**Mean nearest-neighbour distance and minimum optical phonon frequency of crystals that contain scandium**

Below are 13 crystals that contain scandium with their mean nearest-neighbour distance and minimum optical phonon frequency. The values come from SevenNet-l3i5 calculations run in SevenNet.

| crystal | structure | mean nearest-neighbour distance (Å) | min. optical phonon at Γ (cm⁻¹) |
|---|---|---|---|
| Sc2ZnAl | P4/mmm | 2.8897 | 144.06 |
| La2ScO2 | I4/mmm | 2.7261 | -71.83 |
| YSc3AlInP6 | Pmm2 | 2.6428 | -141.12 |
| Sc4AlGeC2 | P-6m2 | 2.4715 | 81.13 |
| YSc2In2N5 | Imm2 | 2.3050 | 98.71 |
| La2ScInO6 | Fm-3m | 2.2114 | -272.56 |
| LiScZr2O6 | I-42m | 2.1699 | -236.38 |
| ScInO3 | P3m1 | 2.1370 | 124.33 |
| Sc2Ga2SbN5 | I-4m2 | 2.0696 | 24.00 |
| YScAlBiO6 | R3 | 2.0501 | 106.19 |
| CaSc2NbO6 | R32 | 2.0138 | -224.45 |
| MgSc2NbO6 | R32 | 1.9636 | -220.93 |
| ScAl2GaO6 | Imm2 | 1.8963 | 90.29 |

Between the minimum optical phonon frequency and the mean nearest-neighbour distance, this table shows no clear connection. At one end of the minimum optical phonon frequency column stands Sc2ZnAl with 144.06 cm⁻¹. At the other end stands La2ScInO6 with -272.56 cm⁻¹. The table lists phonon frequencies. Any negative entry marks an imaginary frequency, and so a structure that is not stable in this form. These results say nothing about whether each crystal can actually be made. Some are known only from calculations.